This table covers 6 tellurium-doped crystals that contain iodine. It shows change in volume per atom and gap between filled and empty levels. Each value is a PBEsol result from Quantum ESPRESSO 7.5.

```
crystal   crystal structure                                                               defect  change in volume (%)  gap between filled and empty levels (eV)
AgI                  I4/mmm  Te-doped, −0.8% biaxial strain in the (001) plane, cell of 32 atoms                 -0.39                                       0.0
KI                CsCl type                                           Te-doped, cell of 32 atoms                 -0.24                                       0.0
K2PtI6               P4/mnc                                           Te-doped, cell of 36 atoms                 -0.02                                       0.0
Cs2IF                P4/mbm                                           Te-doped, cell of 32 atoms                  0.34                                       0.6
CsI3                   Pnma                                           Te-doped, cell of 32 atoms                  0.36                                       0.2
Cs4IClF2               P4/m                                           Te-doped, cell of 32 atoms                  3.97                                       0.4
```

The largest change in volume per atom belongs to Te-doped Cs4IClF2 (3.97 %). The smallest change in volume per atom belongs to Te-doped AgI (-0.39 %). Gap between filled and empty levels and change in volume per atom tend to move together. Where the gap between filled and empty levels is larger, the change in volume per atom is mostly larger. Te-doped Cs2IF goes against this. Its gap between filled and empty levels is larger than that of Te-doped CsI3, 0.6 eV against 0.2 eV. Yet its change in volume per atom is smaller: 0.34 % against 0.36 %. Split the table in two. The 3 crystals that contain caesium average 1.56 % in change in volume per atom, the others -0.22 %.